Values of formation energy and band gap for crystals of space group C2/m that contain selenium

The following 13 crystals of space group C2/m that contain selenium are shown with formation energy and band gap. The calculations used r2SCAN and were run in GPAW. Unlike the other values, the mean atomic mass follows directly from the formula.

| crystal | formation energy (eV/atom) | mean atomic mass (u) | band gap (eV) |
|---|---|---|---|
| W5Se8 | -0.3267 | 119 | 0.000 |
| Sn4Te2SeS | -0.3151 | 105 | 0.000 |
| MnCo2Se4 | -0.4631 | 70 | 0.000 |
| Cd5Te3Se2 | -0.4781 | 110 | 0.000 |
| IrSe2 | -0.3991 | 117 | 0.000 |
| Ge6TeSe5 | -0.1182 | 80 | 0.168 |
| LiPSe2 | -0.5687 | 49 | 0.229 |
| ZrTiSe4 | -1.2601 | 76 | 0.266 |
| LiNbSe3 | -0.9539 | 67 | 0.378 |
| TaSeN | -0.8526 | 91 | 0.596 |
| Pb3TeSe2 | -0.6046 | 151 | 0.732 |
| Pb6Te3Se2S | -0.5755 | 151 | 0.843 |
| Mg2ZnCdSe2S2 | -1.0872 | 56 | 1.114 |

The band gap and the formation energy tend to run opposite. A larger band gap usually comes with a lower formation energy. Compare Pb6Te3Se2S and ZrTiSe4. The band gap is larger for Pb6Te3Se2S (0.843 eV) than for ZrTiSe4 (0.266 eV). The formation energy is higher for Pb6Te3Se2S (-0.5755 eV/atom) than for ZrTiSe4 (-1.2601 eV/atom).